Using the unnamed code, the defect formation energy and density of states near the Fermi level were calculated at the r2SCAN+D3(BJ)-ATM level for 7 point defects in crystals that contain molybdenum, and the values are summarised in the following table.

```
crystal     crystal structure                                            defect  defect formation energy (eV)  DOS within 0.4 eV of the Fermi level (states/eV per atom)
TaMoSe2S2               P-6m2                       S vacancy, cell of 23 atoms                           3.0                                                       0.19
OsMo3                   Pm-3n                  O interstitial, cell of 33 atoms                          −0.2                                                       0.84
Ti3Mo3P4C2              P-3m1                 Ti interstitial, cell of 49 atoms                           3.3                                                       0.39
ReMo3S8                  Pmm2        Mo vacancy (site 2 of 3), cell of 23 atoms                           4.9                                                       0.35
Al8Mo3                   C2/m       Mo vacancy (11-fold site), cell of 32 atoms                           1.5                                                       0.25
TiMoSi2C4                P3m1  C-on-Si antisite (site 2 of 2), cell of 32 atoms                           4.5                                                       0.34
NbMoSe2S2                P3m1        S vacancy (next to 3 Mo), cell of 23 atoms                           3.6                                                       0.42
```

No clear relationship between the density of states near the Fermi level and the defect formation energy is apparent in this table. The highest density of states near the Fermi level in the table is that of the O interstitial in OsMo3 (0.84 states/eV per atom), and the lowest is that of the S vacancy in TaMoSe2S2 (0.19 states/eV per atom).

Only neutral defects are considered, and atoms are taken from or returned to the pure elements.